Computed band gap, ionisation energy and electron affinity of selected single layers

The table lists the band gap, ionisation energy and electron affinity of 8 single layers, calculated with PBE in PySCF 2.15.1. The geometries were taken from earlier relaxations with PBEsol.

```
crystal,band gap (eV),ionisation energy (eV),electron affinity (eV)
PbO,2.89,4.66,1.77
GeSnO4,2.85,8.86,6.01
WS2,2.00,5.57,3.57
InS,1.97,6.39,4.42
In3Te2S,1.79,5.64,3.84
GeSnS4,1.04,6.75,5.71
MnBi2Te4,0.73,4.65,3.92
GeSnSe4,0.28,5.89,5.61
```

For most crystals in the table, a larger electron affinity corresponds to a higher ionisation energy. This does not hold for MnBi2Te4 and WS2: MnBi2Te4 has the larger electron affinity of the two, 3.92 eV compared with 3.57 eV, while its ionisation energy of 4.65 eV is lower than the 5.57 eV of WS2.